For each of 7 sheets that contain selenium, the table shows the minimum direct gap and effective electron mass. These figures were computed with LDA, using VASP 6.6.1. The crystal structures were relaxed beforehand with PBE+D3(BJ).

| crystal | form | minimum direct gap (eV) | electron mass (mₑ) |
|---|---|---|---|
| W3Se2S4 | 2 layers | 1.499 | 0.639 |
| MoSe2 | 5 layers | 1.260 | 0.637 |
| As2Se3 | 3 layers | 1.031 | 0.576 |
| InBiSe3 | 3 layers | 0.878 | 0.328 |
| As4Se3S3 | 2 layers | 0.833 | 0.159 |
| ZrSnSe3S | 2 layers | 0.768 | 0.588 |
| GaTlTeSe | 2 layers | 0.690 | 0.103 |

The minimum direct gap is largest for W3Se2S4, at 1.499 eV, and smallest for GaTlTeSe, at 0.690 eV. In most pairs of crystals, the one with the larger minimum direct gap also has the larger effective electron mass. Not every crystal fits. InBiSe3 has the larger minimum direct gap (0.878 eV, against 0.768 eV for ZrSnSe3S) but the smaller effective electron mass (0.328 mₑ, against 0.588 mₑ).